In the table, 8 sheets that contain tellurium appear with their energy above the bulk, mean nearest-neighbour distance and layer spacing. Each value was calculated with LDA in GPAW.

```
crystal	form	energy above the bulk (J/m²)	mean nearest-neighbour distance (Å)	layer spacing (Å)
ZrTe2	2 layers	0.369	2.8527	6.5039
BiSbTe3	2 layers	0.319	3.0208	9.9364
MoTeSe	3 layers	0.229	2.5668	6.6265
WTeS	2 layers	0.362	2.4952	6.5683
Bi2TeSe2	3 layers	0.292	2.9143	9.4836
Cr2SiGeTe6	2 layers	0.202	2.5283	6.5991
BiSbTe2S	2 layers	0.384	2.8958	9.5486
Bi2Te3	2 layers	0.317	3.0616	9.9765
```

- The layer spacing was largest for Bi2Te3 and smallest for ZrTe2, with values of 9.9765 Å and 6.5039 Å.
- Crystals with a larger layer spacing mostly had a larger mean nearest-neighbour distance as well, though the tendency was not strict.
- This did not hold for Cr2SiGeTe6 and ZrTe2. Although the layer spacing was larger for Cr2SiGeTe6 (6.5991 Å) than for ZrTe2 (6.5039 Å), the mean nearest-neighbour distance of Cr2SiGeTe6 (2.5283 Å) was smaller than that of ZrTe2 (2.8527 Å).
- We split the table into the 4 crystals that contain bismuth and the others. The mean layer spacing was 9.7363 Å for the first group and 6.5744 Å for the second.